### On the formation energy, density and volume per atom of crystals that contain tin

The following table contains the formation energy, density and volume per atom of 7 crystals that contain tin. These values were obtained by calculation with LDA, run in VASP 6.6.1.

```
crystal,structure,formation energy (eV/atom),density (g/cm³),volume per atom (Å³)
Ti4CdSnC2,P-6m2,-0.7317,6.53,14.2
Ti2SnPbO6,P4/mmm,-2.6298,7.37,11.7
In2Sn,antifluorite,0.0622,6.63,29.1
Zr4CdSnC2,P-6m2,-0.7525,7.41,17.4
SiGeSnO6,P2,-2.1541,3.44,16.9
SiGeSn,Cm,0.0836,4.84,25.1
GeSnPb4C2,P3m1,0.9951,8.92,24.3
```

The table showed a tendency for the volume per atom to be larger in crystals where the formation energy was higher. This tendency did not hold for GeSnPb4C2 and In2Sn. Although GeSnPb4C2 had the higher formation energy (0.9951 eV/atom against 0.0622 eV/atom), its volume per atom of 24.3 Å³ was smaller than the 29.1 Å³ of In2Sn. No crystal in the table exceeded GeSnPb4C2 in formation energy (0.9951 eV/atom), and none fell below Ti2SnPbO6 (-2.6298 eV/atom).